With r2SCAN in the unnamed code, the band gaps were calculated for 18 crystals of space group I4/m that contain oxygen. The results are listed in the table. Relaxation of the structures was done beforehand, with PBEsol. The column of mean atomic mass comes from the formula, not from the calculations.

| crystal | mean atomic mass (u) | band gap (eV) |
|---|---|---|
| TiO2 | 27 | 2.008 |
| Ca2ZrRuO6 | 37 | 0.000 |
| ZrO2 | 41 | 4.476 |
| Sr2RuGeO6 | 44 | 0.000 |
| Sr2FeTeO6 | 45 | 0.000 |
| Sr2NiTeO6 | 46 | 1.658 |
| Sr2ZrRuO6 | 46 | 0.000 |
| Sr2NbRuO6 | 47 | 0.000 |
| Sr2RuSnO6 | 49 | 0.180 |
| Sr2HfTiO6 | 50 | 3.247 |
| SnO2 | 50 | 1.168 |
| Sr2HfRuO6 | 55 | 0.000 |
| Sr2HfSnO6 | 57 | 5.000 |
| Sr2RuPbO6 | 58 | 0.000 |
| Sr2PtTeO6 | 59 | 0.152 |
| Sr2HfTaO6 | 63 | 0.000 |
| Ba2SnPbO6 | 70 | 0.709 |
| HfO2 | 70 | 4.530 |

For TiO2 2.008 eV, ZrO2 4.476 eV, HfO2 4.530 eV, a single element moves down its group. Each step raises the band gap. Between mean atomic mass and band gap, no clear connection appears in this table. A close pair in mean atomic mass is formed by Sr2HfSnO6 and Sr2RuPbO6, with 57 u and 58 u. In band gap they are clearly apart: 5.000 eV and 0.000 eV. Averaged over the 7 crystals that contain ruthenium, the band gap is 0.026 eV. Averaged over the others, it is 2.086 eV.

The calculations leave open whether all of these crystals can be made. Some are known only on paper.